A table of maximum atomic spin moment and density of states near the Fermi level for films that contain manganese

This table summarizes maximum atomic spin moment and density of states near the Fermi level of 9 films that contain manganese, as computed at the r2SCAN level with the unnamed plane-wave code. All structures had previously been relaxed at the PBEsol level.

```
crystal        crystal structure                    film  max. spin moment of an atom (μB)  DOS within 0.2 eV of the Fermi level (states/eV per atom)
MnSi(001)                  P2_13                   4.5 Å                              3.03                                                        0.4
Mn2IrGe(110)               F-43m                   6.2 Å                              3.90                                                        0.4
MnAlCoSn(110)                  –  8 Å, Sn at the surface                              3.03                                                        0.5
MnAlInCo(110)                  –  8 Å, In at the surface                              3.19                                                        0.6
MnFe5(100)                  P2/m                   7.2 Å                              2.97                                                        0.8
MnGaCo2(110)             Heusler                   8.0 Å                              3.47                                                        0.8
YMnAl(100)                P4/nmm                   8.4 Å                              3.13                                                        0.8
Mn2Fe2Co(100)               C2/m                  11.5 Å                              3.53                                                        0.8
Mn3Sn(0001)             P6_3/mmc                   6.4 Å                              3.40                                                        0.9
```

No clear relation between maximum atomic spin moment and density of states near the Fermi level is apparent in this table. Maximum atomic spin moments range from 2.97 μB for MnFe5(100) to 3.90 μB for Mn2IrGe(110).